**Net spin moments per atom of crystals that contain iron**

For 9 crystals that contain iron, the net spin moments per atom were obtained from PBEsol calculations carried out in GPAW, and the results are compiled below. Prior to these calculations, all structures were relaxed with PBE. The values of the mean atomic mass are derived from the composition alone and are not results of the calculations.

| crystal | structure | mean atomic mass (u) | net moment per atom (μB) |
|---|---|---|---|
| Fe4Te3Se | Fmm2 | 86 | 0.94 |
| Fe5Rh4Ir | P4/m | 88 | 2.10 |
| FeSn2 | I4/mcm | 98 | 0.00 |
| FePt | P4/mmm | 125 | 0.00 |
| Fe9PdPt2 | P4/mmm | 83 | 2.13 |
| ScFe5 | P6/mmm | 54 | 1.49 |
| SrCaFe2O6 | P4/mmm | 34 | 0.69 |
| In2Fe3 | R-3m | 79 | 1.26 |
| FeCu2SnSe4 | Fmm2 | 77 | 0.00 |

The mean atomic masses are not ordered in any evident manner by the net spin moments per atom.